**Maximum atomic spin moment and gap between filled and empty levels computed for a set of aluminium-doped crystals**

The table lists the maximum atomic spin moment and gap between filled and empty levels of 6 aluminium-doped crystals, calculated with mBJ in VASP. The structures were not relaxed with the method used here but with PBEsol.

| crystal | crystal structure | defect | max. spin moment of an atom (μB) | gap between filled and empty levels (eV) |
|---|---|---|---|---|
| GeO2 | P4_12_12 | Al-doped, cell of 24 atoms | 0.26 | 0.37 |
| Y2Si2O7 | P2_1/m | Al-doped, cell of 44 atoms | 0.42 | 0.15 |
| Si4GeSnN8 | Pm | Al-doped, cell of 28 atoms | 0.47 | 0.06 |
| Si2Ge3SnN8 | R3m | Al-doped, cell of 28 atoms | 0.10 | 0.00 |
| Mg3ZnSn2O8 | R-3m | Al-doped, cell of 28 atoms | 0.18 | 0.00 |
| Mg2HfSiAs4 | I-4 | Al-doped, cell of 32 atoms | 0.08 | 0.00 |

As a tendency, the maximum atomic spin moment increases with the gap between filled and empty levels. Al-doped GeO2 has a larger gap between filled and empty levels than Al-doped Si4GeSnN8, 0.37 eV against 0.06 eV. Its maximum atomic spin moment is nevertheless smaller, 0.26 μB against 0.47 μB. Averaged over the 3 crystals that contain oxygen, the gap between filled and empty levels is 0.17 eV. The remaining crystals average 0.02 eV.